Computed values: minimum direct gap, volume per atom and density of crystals that contain indium

The table lists 16 crystals that contain indium with their minimum direct gap, volume per atom and density. All values were calculated with PBEsol in VASP.

\begin{tabular}{lrrr}
\hline
crystal & minimum direct gap (eV) & volume per atom (Å³) & density (g/cm³) \\
\hline
In2Te3 (P6\_1) & 0.8 & 35.26 & 5.77 \\
Al2InSb3 (Cm) & 0.6 & 30.95 & 4.78 \\
GaIn2SbP2 (Imm2) & 0.3 & 26.24 & 5.10 \\
AlIn3SbP3 (Pmm2) & 0.4 & 26.16 & 4.65 \\
Al2GaIn2As5 (Imm2) & 0.5 & 24.83 & 4.87 \\
AlIn5P6 (Cm) & 0.9 & 24.48 & 4.45 \\
AlInAsP (Cm) & 1.0 & 24.03 & 4.28 \\
InCuPCl (I2\_12\_12\_1) & 0.4 & 22.74 & 4.47 \\
AlGa2InAsP3 (Cm) & 1.3 & 22.01 & 4.23 \\
Al2Ga5InP8 (Cm) & 1.2 & 20.80 & 3.82 \\
Y6AlInN8 (P-42m) & 0.6 & 16.47 & 4.96 \\
Sc5In2N7 (I-4m2) & 1.7 & 14.58 & 4.49 \\
MgIn2O4 (Imma) & 1.4 & 12.56 & 6.01 \\
ScInBN3 (Cm) & 1.8 & 11.34 & 5.19 \\
GaInO3 (R-3c) & 1.4 & 10.78 & 7.16 \\
Ga2InN3 (P-3m1) & 1.3 & 10.46 & 7.84 \\
\hline
\end{tabular}

The volume per atom ranges from 10.46 Å³ for Ga2InN3 to 35.26 Å³ for In2Te3. Crystals with a larger minimum direct gap tend to have a smaller volume per atom. The rule is not strict.

In2Te3 and InCuPCl break the pattern. With 0.8 eV against 0.4 eV, In2Te3 has the larger minimum direct gap. Its volume per atom of 35.26 Å³ is larger than the 22.74 Å³ of InCuPCl. The same happens with AlInAsP and Y6AlInN8. Of the two, AlInAsP has the larger minimum direct gap: 1.0 eV as against 0.6 eV. But the volume per atom of AlInAsP is larger than that of Y6AlInN8, at 24.03 Å³ as against 16.47 Å³. Take the averages. The 4 crystals that contain nitrogen come to 13.21 Å³ in volume per atom, and the rest to 23.40 Å³.